Crystals of space group P-43m, calculated elastic constant C44, formation energy and minimum optical phonon frequency

For 11 crystals of space group P-43m, the elastic constant C44, formation energy and minimum optical phonon frequency were calculated with PET-OMAD-S using UPET. The results are given below.

```json
[
  {"crystal": "NbCu3Te4", "C44 (GPa)": 17, "formation energy (eV/atom)": -0.2232, "min. optical phonon at Γ (cm⁻¹)": 50.08},
  {"crystal": "Al4Sb3P", "C44 (GPa)": 38, "formation energy (eV/atom)": -0.1917, "min. optical phonon at Γ (cm⁻¹)": 67.27},
  {"crystal": "Cu3AsSe4", "C44 (GPa)": 24, "formation energy (eV/atom)": -0.1229, "min. optical phonon at Γ (cm⁻¹)": 55.53},
  {"crystal": "Al4PN3", "C44 (GPa)": 99, "formation energy (eV/atom)": -0.9835, "min. optical phonon at Γ (cm⁻¹)": 213.09},
  {"crystal": "Mg3Cu3Bi4", "C44 (GPa)": 5, "formation energy (eV/atom)": 0.1433, "min. optical phonon at Γ (cm⁻¹)": -43.27},
  {"crystal": "Y3ZnTlP4", "C44 (GPa)": 6, "formation energy (eV/atom)": -0.7569, "min. optical phonon at Γ (cm⁻¹)": 54.65},
  {"crystal": "ScB3N4", "C44 (GPa)": 143, "formation energy (eV/atom)": -0.7903, "min. optical phonon at Γ (cm⁻¹)": 379.90},
  {"crystal": "SnC7", "C44 (GPa)": 237, "formation energy (eV/atom)": 1.2786, "min. optical phonon at Γ (cm⁻¹)": 311.26},
  {"crystal": "Al4As3P", "C44 (GPa)": 49, "formation energy (eV/atom)": -0.4616, "min. optical phonon at Γ (cm⁻¹)": 89.01},
  {"crystal": "TaCu3Te4", "C44 (GPa)": 19, "formation energy (eV/atom)": -0.1968, "min. optical phonon at Γ (cm⁻¹)": 53.48},
  {"crystal": "Al4AsP3", "C44 (GPa)": 53, "formation energy (eV/atom)": -0.5303, "min. optical phonon at Γ (cm⁻¹)": 107.33}
]
```

Where the elastic constant C44 is higher, the minimum optical phonon frequency is usually higher as well. The tendency does not hold for NbCu3Te4 and Y3ZnTlP4. The elastic constant C44 of NbCu3Te4 is higher, 17 GPa against 6 GPa, but its minimum optical phonon frequency, 50.08 cm⁻¹, is lower than that of Y3ZnTlP4, 54.65 cm⁻¹. Averaged over the 4 crystals that contain copper, the elastic constant C44 is 16 GPa, against 89 GPa for the rest. The phonon frequencies are tabulated with imaginary values given as negative numbers. Any negative entry therefore marks the structure as not stable in this form.